Calculated density and volume per atom of crystals of space group Amm2 that contain sulfur

For 9 crystals of space group Amm2 that contain sulfur we compute the density and volume per atom with PBE in VASP 6.6.1. The table gives the values. The formula fixes the mean atomic mass, so this column is not a calculated result.

| crystal | density (g/cm³) | volume per atom (Å³) | mean atomic mass (u) |
|---|---|---|---|
| SiGeS3 | 2.3 | 28.7 | 39.38 |
| MgS | 2.5 | 18.6 | 28.18 |
| BeSn2S3 | 4.2 | 22.5 | 57.10 |
| In2S | 4.2 | 34.4 | 87.23 |
| PbTeS4 | 4.9 | 26.3 | 77.17 |
| Bi2CS3 | 5.9 | 24.6 | 87.69 |
| NdBi2S3 | 6.0 | 30.6 | 109.73 |
| PbS | 7.3 | 27.2 | 119.63 |
| Au3SbS3 | 8.3 | 23.1 | 115.55 |

Crystals with a higher mean atomic mass mostly have a higher density as well. A case that does not fit is the comparison of SiGeS3 (mean atomic mass 39.38 u, density 2.3 g/cm³) with MgS (mean atomic mass 28.18 u, density 2.5 g/cm³), where the higher mean atomic mass is accompanied by a lower density.

We find SiGeS3 less dense than MgS despite its heavier atoms. This follows from the volume per atom: 28.7 Å³ for SiGeS3 and 18.6 Å³ for MgS. Because density divides the mean atomic mass by this volume, the extra room decides the outcome. Among the crystals, Au3SbS3 reaches the highest density with 8.3 g/cm³, while SiGeS3 shows the lowest density with 2.3 g/cm³.